The table below lists the density, formation energy and volume per atom of 14 crystals of space group Amm2 that contain platinum, all calculated with PBEsol in the unnamed code.

| crystal | density (g/cm³) | formation energy (eV/atom) | volume per atom (Å³) |
|---|---|---|---|
| Ti3PtSi4 | 6.57 | -0.615 | 14.26 |
| Eu2Al5GaPt2 | 7.69 | -0.785 | 19.41 |
| Al3NiCuPt | 8.31 | -0.503 | 13.27 |
| Co3PtSi4 | 8.55 | -0.539 | 11.75 |
| Sr2Mg5Pt5 | 8.83 | -0.629 | 19.94 |
| Pd3PtSi4 | 9.25 | -0.614 | 14.07 |
| La2AuPt3Si4 | 10.47 | -0.991 | 18.60 |
| Sr2Zn5Pt5 | 11.43 | -0.605 | 17.89 |
| Sr2Cd5Pt5 | 11.55 | -0.471 | 20.52 |
| Pd4Pt2Si3 | 11.79 | -0.771 | 14.08 |
| NiPt5SiGe3 | 13.96 | -0.503 | 15.23 |
| AgAu2Pd2Pt | 15.99 | -0.027 | 15.75 |
| Fe3Co5Pt8 | 15.99 | -0.118 | 13.13 |
| AgAu2PdPt2 | 17.47 | 0.000 | 15.81 |

At the upper end of the range of volume per atom lies Sr2Cd5Pt5 with 20.52 Å³, and at the lower end Co3PtSi4 with 11.75 Å³. No clear relation between the volume per atom and the formation energy is apparent in this table. Splitting the table into the 3 crystals that contain strontium and the rest gives mean values of volume per atom of 19.45 Å³ and 15.03 Å³, respectively.